Density and volume per atom of crystals that contain vanadium

Here we look at 11 crystals that contain vanadium. Their density and volume per atom were calculated in the unnamed code with HSE12s, and the table below shows the results. The mean atomic mass in the table is not a result of the calculations, since it follows directly from the chemical formula.

| crystal | density (g/cm³) | mean atomic mass (u) | volume per atom (Å³) |
|---|---|---|---|
| V2Ir3Ru3 (R-3m) | 15.360 | 123 | 13.267 |
| TaVGe (I4/mmm) | 10.575 | 102 | 15.940 |
| VRuGe (P-6m2) | 9.155 | 75 | 13.582 |
| V3WSi2 (Fmm2) | 8.218 | 65 | 13.229 |
| VNi4Mo (Pmmn) | 9.332 | 64 | 11.319 |
| VNi4Mo (Pmmm) | 9.318 | 64 | 11.336 |
| V2Zn5Al (C222) | 6.138 | 57 | 15.413 |
| VNi2 (Immm) | 8.555 | 56 | 10.890 |
| VMo3N4 (P-3m1) | 8.749 | 49 | 9.366 |
| VWB4 (Pmma) | 9.477 | 46 | 8.119 |
| VO2 (P4_2/mnm) | 4.781 | 28 | 9.603 |

- There is a general tendency in the table for the mean atomic mass to increase as the volume per atom increases.
- Not every pair follows the trend. Compare V2Zn5Al and V3WSi2: the volume per atom is 15.413 Å³ for V2Zn5Al and 13.229 Å³ for V3WSi2, while the mean atomic mass is 57 u and 65 u, so here the mean atomic mass is lower for the crystal whose volume per atom is larger.
- In volume per atom, V2Ir3Ru3 and V3WSi2 hardly differ (13.267 Å³ against 13.229 Å³). In mean atomic mass, however, they do: 123 u for V2Ir3Ru3, 65 u for V3WSi2.
- As for the volume per atom, the two ends of the range are marked by TaVGe with 15.940 Å³ and by VWB4 with 8.119 Å³.